## A survey of maximum zone-centre phonon frequency without LO shift, mean nearest-neighbour distance and density of states near the Fermi level in crystals that contain gallium

Listed below are 10 crystals that contain gallium together with their maximum zone-centre phonon frequency without LO shift, mean nearest-neighbour distance and density of states near the Fermi level, as calculated with PBEsol in VASP 6.6.1.

```
crystal      structure  max. phonon at Γ, no LO shift (cm⁻¹)  mean nearest-neighbour distance (Å)  DOS within 0.2 eV of the Fermi level (states/eV per atom)
KGaHg2           F-43m                                161.13                                 3.18                                                      0.430
GaRu3            Fm-3m                                212.87                                 2.61                                                      0.891
SrGa2Cd2        I4/mmm                                214.82                                 2.77                                                      0.349
NbGa2           P6/mmm                                216.73                                 2.63                                                      0.518
AlGaAu    half-Heusler                                233.03                                 2.61                                                      0.293
GaNi2As         Pmc2_1                                284.03                                 2.33                                                      0.345
Ga4Sb3N          P-43m                                409.61                                 2.28                                                      0.448
GaInAsN           Pmm2                                442.77                                 2.17                                                      0.242
Ga2BSb3           P3m1                                543.45                                 2.46                                                      0.047
MgGaHC          P4/mmm                                758.29                                 2.19                                                      0.121
```

- Of the crystals in the table, KGaHg2 has the largest mean nearest-neighbour distance, at 3.18 Å, and GaInAsN the smallest, at 2.17 Å.
- Crystals with a higher maximum zone-centre phonon frequency without LO shift mostly show a smaller mean nearest-neighbour distance, even if a few do not follow this pattern.
- The tendency breaks down for Ga2BSb3 and Ga4Sb3N: Ga2BSb3 has the higher maximum zone-centre phonon frequency without LO shift of the two (543.45 cm⁻¹ against 409.61 cm⁻¹), yet its mean nearest-neighbour distance (2.46 Å) is larger than that of Ga4Sb3N (2.28 Å).